### Volume per atom and formation energy across crystals of space group P-43m

The table lists the volume per atom and formation energy of 11 crystals of space group P-43m, calculated with MS2 in GPAW.

```
crystal   volume per atom (Å³)  formation energy (eV/atom)
Al3GaP4                   20.6                      -0.682
GaB3Sb4                   20.2                       0.345
VCu3Se4                   21.2                      -0.436
Na3LiCl4                  26.6                      -1.878
Ga4C                      15.9                       0.531
GaB3P4                    13.7                      -0.251
AlIn3P4                   24.2                      -0.368
Na3LiI4                   41.1                      -1.387
Na3LiBr4                  32.1                      -1.655
VCu3S4                    19.3                      -0.562
AlGa3P4                   20.7                      -0.500
```

Of all entries, the volume per atom is largest for Na3LiI4, at 41.1 Å³, and smallest for GaB3P4, at 13.7 Å³. A larger volume per atom is, for the most part, accompanied by a lower formation energy. AlIn3P4 and Al3GaP4 run against this tendency. The volume per atom of AlIn3P4 is larger (24.2 Å³ against 20.6 Å³), yet its formation energy is higher (-0.368 eV/atom against -0.682 eV/atom). In the series Na3LiCl4 26.6 Å³, Na3LiBr4 32.1 Å³, Na3LiI4 41.1 Å³, where one element moves down its group, the volume per atom rises at each step. Of the crystals listed, 3 contain sodium. Their mean volume per atom is 33.3 Å³, while that of the others is 19.5 Å³. Al3GaP4 and GaB3Sb4 have nearly the same volume per atom (20.6 Å³ and 20.2 Å³) but clearly different values of formation energy (-0.682 eV/atom and 0.345 eV/atom).